**Formation energy, mean nearest-neighbour distance, effective electron mass and band gap of crystals that contain oxygen**

The table below gives the formation energy, mean nearest-neighbour distance, effective electron mass and band gap of 10 crystals that contain oxygen. All values were obtained from r2SCAN calculations carried out in VASP.

```
crystal     structure  formation energy (eV/atom)  mean nearest-neighbour distance (Å)  electron mass (mₑ)  band gap (eV)
SiS2O6         P2_1/c                     -1.6976                               1.5695                1.98            5.9
KMnCO3F         P-6m2                     -2.0697                               1.7136                0.50            2.9
LuTaSiGeO8      I-4m2                     -2.9248                               1.7651                1.80            3.9
AlGaCu2O4        C2/m                     -1.9279                               1.8808                0.55            1.8
WSnO5          Pmn2_1                     -1.9601                               1.8825                0.72            1.1
Ta2O5              Cm                     -3.0568                               1.9391                2.31            3.5
LiZr2AlO6        Pmm2                     -3.0976                               1.9723                0.57            2.8
LiYSO            P3m1                     -2.5599                               2.1695                0.81            2.6
Ba2O3          I4_1md                     -2.2740                               2.1994                1.37            3.4
BaCaZrHfO6      F-43m                     -3.6046                               2.2348                0.52            4.0
```

- The mean nearest-neighbour distance broadly decreases as the formation energy increases across the table.
- This tendency is not without exceptions. Ba2O3 has a higher formation energy than Ta2O5 (-2.2740 eV/atom against -3.0568 eV/atom), yet its mean nearest-neighbour distance is larger (2.1994 Å against 1.9391 Å).
- Values of the mean nearest-neighbour distance range from 1.5695 Å for SiS2O6 to 2.2348 Å for BaCaZrHfO6.